**Results for crystals of space group P3m1 that contain sulfur: densities of states near the Fermi level**

The table lists the densities of states near the Fermi level of 8 crystals of space group P3m1 that contain sulfur, calculated with PBE in CP2K 2026.2. All calculations use structures previously relaxed with PBE+D3(BJ). The mean atomic mass comes from the chemical formula, not from the calculations.

| crystal | DOS within 0.2 eV of the Fermi level (states/eV per atom) | mean atomic mass (u) |
|---|---|---|
| PtTeS | 0.24 | 118.25 |
| TiReSeS3 | 0.64 | 68.20 |
| ScTaTe2S2 | 0.66 | 90.87 |
| Nb2SeS3 | 0.86 | 60.16 |
| Sn2Se3S | 0.42 | 84.40 |
| Pt2TeSeS2 | 0.25 | 110.14 |
| TaWTeS3 | 0.42 | 98.09 |
| HfReSeS3 | 0.47 | 89.98 |

As the density of states near the Fermi level increases, the mean atomic mass mostly decreases. The tendency fails for ScTaTe2S2 and Sn2Se3S. Although ScTaTe2S2 has the higher density of states near the Fermi level, 0.66 states/eV per atom against 0.42 states/eV per atom, its mean atomic mass of 90.87 u is higher than the 84.40 u of Sn2Se3S. At 0.86 states/eV per atom, the density of states near the Fermi level of Nb2SeS3 is the highest in the set, and at 0.24 states/eV per atom, that of PtTeS is the lowest.